Results for crystals that contain scandium: minimum optical phonon frequency, elastic constant C12 and Debye temperature

I calculated the minimum optical phonon frequency, elastic constant C12 and Debye temperature of 8 crystals that contain scandium with SevenNet-0, using SevenNet, and the values are collected below.

```
crystal     structure  min. optical phonon at Γ (cm⁻¹)  C12 (GPa)  elastic Debye temperature (K)
ScAl3O6            R3                           234.84        153                            821
ScTaCo2        P4/mmm                           102.34        130                            249
ScInN2         P4/mmm                           152.85         95                            547
Sc2PdPtBi2        R3m                            42.91         81                            163
Sc3C2I          P-3m1                            68.00         76                            449
ScAlCu2O4        P312                            43.66         67                            495
GdScTe2          R-3m                            77.37         32                            202
ScGaAu2S4       P-3m1                            26.99         21                            212
```

- Most crystals with a higher elastic constant C12 also have a higher minimum optical phonon frequency.
- Compared with GdScTe2, Sc2PdPtBi2 has a higher elastic constant C12 (81 GPa against 32 GPa) and still a minimum optical phonon frequency that is lower (42.91 cm⁻¹ against 77.37 cm⁻¹).
- Of all entries, ScAl3O6 shows the highest minimum optical phonon frequency, at 234.84 cm⁻¹, while the lowest minimum optical phonon frequency belongs to ScGaAu2S4, at 26.99 cm⁻¹.